**Sheets that contain antimony and their calculated ionisation energy, mean nearest-neighbour distance, layer spacing and energy above the bulk**

Using VASP with r2SCAN+rVV10, we computed the ionisation energy, mean nearest-neighbour distance, layer spacing and energy above the bulk of 6 sheets that contain antimony, and the table reports the results.

| crystal | ionisation energy (eV) | mean nearest-neighbour distance (Å) | layer spacing (Å) | energy above the bulk (J/m²) |
|---|---|---|---|---|
| Ge2Sb2Se5 | 5.038 | 2.79 | 16.187 | 0.3 |
| PbSb2Te4 | 4.918 | 3.09 | 14.187 | 0.3 |
| Sb4Te3Se3 | 5.062 | 2.87 | 10.172 | 0.3 |
| BiSbTeSe2 | 5.620 | 2.90 | 9.939 | 0.3 |
| Sb4Se3S3 | 5.681 | 2.65 | 9.552 | 0.3 |
| CoSbS3 | 5.211 | 2.32 | 6.150 | 0.4 |

Of all entries, Sb4Se3S3 shows the highest ionisation energy and PbSb2Te4 the lowest, at 5.681 eV and 4.918 eV respectively. Crystals with a higher ionisation energy tend to have a smaller layer spacing, although the trend is not strict. An example that departs from the trend is Ge2Sb2Se5. Its ionisation energy of 5.038 eV lies above the 4.918 eV of PbSb2Te4, yet its layer spacing is larger: 16.187 Å against 14.187 Å. Although the ionisation energy of Ge2Sb2Se5 (5.038 eV) is close to that of Sb4Te3Se3 (5.062 eV), their layer spacings differ clearly, at 16.187 Å and 10.172 Å.